# Computed maximum atomic spin moment, density of states near the Fermi level and work function for a set of films with (001) faces

The following table contains calculated values of maximum atomic spin moment, density of states near the Fermi level and work function for 6 films with (001) faces. The calculations were carried out in Quantum ESPRESSO 7.5 with PBE. The crystal structures used here had been relaxed beforehand with a different method, PBEsol.

```
crystal	crystal structure	film	max. spin moment of an atom (μB)	DOS within 0.2 eV of the Fermi level (states/eV per atom)	work function (eV)
ScMn2Se3(001)	–	8 Å, Mn at the surface	4.069	0.382	4.0
MnAlGe(001)	–	12 Å, Al at the surface	2.045	0.486	4.6
CrFe2(001)	Fmmm	17.8 Å	2.153	1.009	4.7
Co2Rh(001)	–	12 Å, Co at the surface	1.822	1.431	4.4
CoAg(001)	–	8 Å, Co at the surface	2.014	1.573	4.4
Ni(001)	fcc	5.2 Å	0.782	1.585	4.9
```

The density of states near the Fermi level ranges from 0.382 states/eV per atom for ScMn2Se3(001) to 1.585 states/eV per atom for Ni(001). When the crystals are compared in pairs, the one with the larger maximum atomic spin moment usually has the lower density of states near the Fermi level. The trend does not hold everywhere. Compared with MnAlGe(001), CrFe2(001) has a larger maximum atomic spin moment (2.153 μB against 2.045 μB), but its density of states near the Fermi level is higher (1.009 states/eV per atom against 0.486 states/eV per atom). If MnAlGe(001) is compared with CoAg(001), almost equal values of maximum atomic spin moment are found, 2.045 μB and 2.014 μB. The density of states near the Fermi level is clearly different, though: 0.486 states/eV per atom and 1.573 states/eV per atom.